# Crystals of space group R3m that contain selenium: effective electron mass, lattice thermal conductivity at 300 K and mean nearest-neighbour distance

Below are 11 crystals of space group R3m that contain selenium. Their effective electron mass, lattice thermal conductivity at 300 K and mean nearest-neighbour distance were calculated with r2SCAN. The program was the unnamed code.

```
crystal      electron mass (mₑ)  lattice thermal conductivity at 300 K (W/(m K))  mean nearest-neighbour distance (Å)
Zn5Te4Se                    0.1                                             10.0                                2.586
Zn5Te2Se3                   0.1                                             10.0                                2.489
Zn5TeSeS3                   0.2                                              9.8                                2.382
Zn5Te2Se2S                  0.1                                              8.9                                2.458
Cd5Se4S                     0.1                                              6.9                                2.621
Zn5Cd2Se7                   0.1                                              5.8                                2.477
Cd5Te4Se                    0.1                                              4.4                                2.782
Cd5Te2Se2S                  0.1                                              4.0                                2.661
MgCd4Te3Se2                 0.1                                              3.9                                2.706
ZnCd4Te3Se2                 0.1                                              3.8                                2.667
Cd4HgTe3Se2                 0.1                                              1.7                                2.734
```

The mean lattice thermal conductivity at 300 K is 4.4 W/(m K) for the 7 crystals that contain cadmium. It is 9.7 W/(m K) for the others. The lattice thermal conductivity at 300 K and the mean nearest-neighbour distance tend to move in opposite directions. There may be exceptions. An exception is Cd5Te4Se. Its lattice thermal conductivity at 300 K of 4.4 W/(m K) is higher than the 3.8 W/(m K) of ZnCd4Te3Se2. Its mean nearest-neighbour distance of 2.782 Å is larger than the 2.667 Å of ZnCd4Te3Se2.